We begin with a table of 7 crystals of space group Pm. It shows the estimated Vickers hardness and minimum optical phonon frequency of each crystal, calculated in UPET with PET-OMAD-S.

| crystal | estimated Vickers hardness (GPa) | min. optical phonon at Γ (cm⁻¹) |
|---|---|---|
| In4As3P | 3.87 | 40 |
| Al8As7P | 5.58 | 56 |
| Ga5InAs4N2 | 6.55 | 50 |
| AlGa4In3N8 | 11.35 | 69 |
| GaAl3N4 | 16.56 | 165 |
| Al5GaN6 | 16.92 | 150 |
| Si7SnC8 | 23.05 | 119 |

- The table suggests a connection between minimum optical phonon frequency and estimated Vickers hardness. Crystals with a higher minimum optical phonon frequency usually show a higher estimated Vickers hardness as well.
- The tendency does not hold for every pair. Compare GaAl3N4 and Si7SnC8: GaAl3N4 has the higher minimum optical phonon frequency (165 cm⁻¹ against 119 cm⁻¹), while its estimated Vickers hardness is lower (16.56 GPa against 23.05 GPa).
- Among these crystals, the minimum optical phonon frequency is highest for GaAl3N4 and lowest for In4As3P, with values of 165 cm⁻¹ and 40 cm⁻¹ respectively.
- Of the crystals in the table, 3 contain arsenic. Their mean minimum optical phonon frequency is 49 cm⁻¹, whereas the remaining crystals have a mean of 126 cm⁻¹.